Each row is one of 15 films with (10-11) faces, with its electron affinity and mean nearest-neighbour distance as calculated with PBEsol in the unnamed code.

```
crystal	crystal structure	film	electron affinity (eV)	mean nearest-neighbour distance (Å)
Hf2CN4(10-11)	P-3m1	5.7 Å	2.89	1.70
GeO2(10-11)	P3_121	6.9 Å	6.03	1.72
TiO2(10-11)	P6_222	7.8 Å	4.45	1.80
ZnGeO3(10-11)	R-3	12.4 Å	5.41	1.85
CdTiO3(10-11)	R-3	4.3 Å	3.53	1.87
ZrGe2O6(10-11)	P-31m	12.4 Å	3.92	1.88
TiZnO3(10-11)	R-3	4.2 Å	3.44	1.88
Zr2Ge4SO11(10-11)	–	12 Å, S at the surface	3.95	1.90
GaInO3(10-11)	R-3	8.6 Å	5.24	1.92
In2O3(10-11)	R-3c	9.1 Å	5.59	2.07
KSbO3(10-11)	R-3	4.5 Å	3.16	2.07
CaSnO3(10-11)	R-3	13.6 Å	2.98	2.08
GeSb2Te2Se2(10-11)	R-3m	11.0 Å	4.46	2.71
SrMg2As2(10-11)	P-3m1	16.9 Å	2.51	2.74
CaMg2Sb2(10-11)	P-3m1	7.1 Å	3.82	2.81
```

As for mean nearest-neighbour distance and electron affinity, I can't see a clear link between them in these numbers. Look at In2O3(10-11) and CaSnO3(10-11). Their mean nearest-neighbour distance is nearly the same (2.07 Å, 2.08 Å), but the electron affinity is not: 5.59 eV for In2O3(10-11), 2.98 eV for CaSnO3(10-11). Of all the crystals here, CaMg2Sb2(10-11) gives the largest mean nearest-neighbour distance, 2.81 Å, and Hf2CN4(10-11) the smallest mean nearest-neighbour distance, 1.70 Å.